# Point defects in crystals that contain arsenic: change in volume per atom and distance to the site's neighbours

For 13 point defects in crystals that contain arsenic I have put together the change in volume per atom and distance to the site's neighbours below. None of these numbers are measured. They come from PBEsol calculations run in VASP 6.6.1.

```
crystal       crystal structure                                             defect  change in volume (%)  mean distance to neighbours (Å)
SrPdPtAs2                  Cmme                         Co-doped, cell of 30 atoms                 −1.75                           2.3327
GaInAs2                     R3m   14.3% Zn, −1% biaxial strain in the (0001) plane                 −1.04                           2.4225
Al3Ga2InAs6                  Pm                         Zn-doped, cell of 24 atoms                 −0.44                           2.4478
In5AsP2N2                 I-4m2                                             10% Sn                  0.68                           2.4997
Fe2As                    P4/nmm                         Cu-doped, cell of 24 atoms                 −0.47                           2.5149
Ta2Nb4AsP5                 Imm2                                           12.5% Zr                  1.32                           2.5724
In3AsPN                    P3m1                          S-doped, cell of 24 atoms                  0.37                           2.5955
Na2Mn2SbAs                 P4mm                         Sn-doped, cell of 24 atoms                  0.79                           2.6085
Nb6As5P                      C2                         Ge-doped, cell of 36 atoms                  0.02                           2.6254
Ga2InAs3                     Cm  25% Sn, +0.8% biaxial strain in the (10-10) plane                  3.94                           2.6593
InAs                       R-3m  12.5% Sn, +0.8% biaxial strain in the (111) plane                  0.18                           2.8346
Ca6As2Br3Cl3              P-4m2                         Te-doped, cell of 28 atoms                  1.40                           3.0075
Li2Mg2BiAs                P-4m2                         In-doped, cell of 24 atoms                  1.94                           3.0955
```

The change in volume per atom and the distance to the site's neighbours mostly move together in this table, with a larger change in volume per atom usually meaning a larger distance to the site's neighbours. Compare Ta2Nb4AsP5 with 12.5% Zr with InAs with 12.5% Sn: the change in volume per atom is 1.32 % for Ta2Nb4AsP5 with 12.5% Zr and 0.18 % for InAs with 12.5% Sn, so Ta2Nb4AsP5 with 12.5% Zr has the larger change in volume per atom. Even so, its distance to the site's neighbours of 2.5724 Å is smaller than the 2.8346 Å of InAs with 12.5% Sn. Of the crystals in the table, In-doped Li2Mg2BiAs has the largest distance to the site's neighbours (3.0955 Å) and Co-doped SrPdPtAs2 the smallest distance to the site's neighbours (2.3327 Å).